This table gives the mean nearest-neighbour distance and maximum zone-centre phonon frequency without LO shift of 6 crystals of four elements. The values come from revPBE+D3(BJ) calculations run in VASP 6.6.1.

```
crystal   structure  mean nearest-neighbour distance (Å)  max. phonon at Γ, no LO shift (cm⁻¹)
ZnCdTeSe        R3m                                 2.54                                 213.3
ZnHgTeS         R3m                                 2.45                                 297.2
AlInSbP        Pmm2                                 2.50                                 387.0
AlCuSeS         R3m                                 2.25                                 537.2
AlAgSeS         R3m                                 2.30                                 542.8
NaAlSeS         R3m                                 2.32                                 599.2
```

The largest mean nearest-neighbour distance in the table belongs to ZnCdTeSe, at 2.54 Å. The smallest belongs to AlCuSeS, at 2.25 Å. Crystals with a higher maximum zone-centre phonon frequency without LO shift mostly have a smaller mean nearest-neighbour distance. This is a tendency, and exceptions occur. Against the trend, the mean nearest-neighbour distance of NaAlSeS is larger than that of AlCuSeS, at 2.32 Å against 2.25 Å. This holds although the maximum zone-centre phonon frequency without LO shift of NaAlSeS is higher, at 599.2 cm⁻¹ against 537.2 cm⁻¹.